## Table of density and volume per atom for crystals of three elements

For 12 crystals of three elements, the density and volume per atom were calculated with PBE in ABINIT. The results are listed in the table below. Unlike the calculated properties, the mean atomic mass requires nothing beyond the formula.

| crystal | structure | density (g/cm³) | mean atomic mass (u) | volume per atom (Å³) |
|---|---|---|---|---|
| Al3P2N | P3m1 | 2.53 | 26 | 17.2 |
| CaMgSi | Pnma | 2.23 | 31 | 22.9 |
| SrMgF4 | Cmc2_1 | 3.74 | 31 | 13.9 |
| InBN2 | R3m | 5.92 | 38 | 10.8 |
| InBN2 | P3m1 | 5.94 | 38 | 10.7 |
| MgZnS2 | P-4m2 | 2.95 | 38 | 21.6 |
| TlO4F | F-43m | 4.71 | 48 | 16.9 |
| AlSbP2 | R3m | 3.26 | 53 | 26.8 |
| GaIn2P3 | I-4m2 | 4.42 | 65 | 24.6 |
| Cd3Te2S | I-4m2 | 5.30 | 104 | 32.6 |
| GaInSb2 | P3m1 | 5.34 | 107 | 33.3 |
| CdHg2Te3 | Imm2 | 6.75 | 149 | 36.7 |

CdHg2Te3 has the largest volume per atom in the table (36.7 Å³). The smallest volume per atom is found for InBN2 (P3m1) (10.7 Å³). Sorted by mean atomic mass, the crystals fall roughly into the same order by volume per atom. A higher mean atomic mass usually comes with a larger volume per atom. The tendency does not hold for InBN2 (P3m1) and Al3P2N. The mean atomic mass of InBN2 (P3m1), 38 u, is higher than that of Al3P2N, 26 u, but its volume per atom, 10.7 Å³, is smaller than the 17.2 Å³ of Al3P2N. Another exception is TlO4F. Its mean atomic mass of 48 u is higher than the 31 u of CaMgSi, yet its volume per atom, 16.9 Å³, is smaller than that of CaMgSi (22.9 Å³). Among the 3 crystals that contain nitrogen, the volume per atom averages 12.9 Å³, and among the others it averages 25.5 Å³.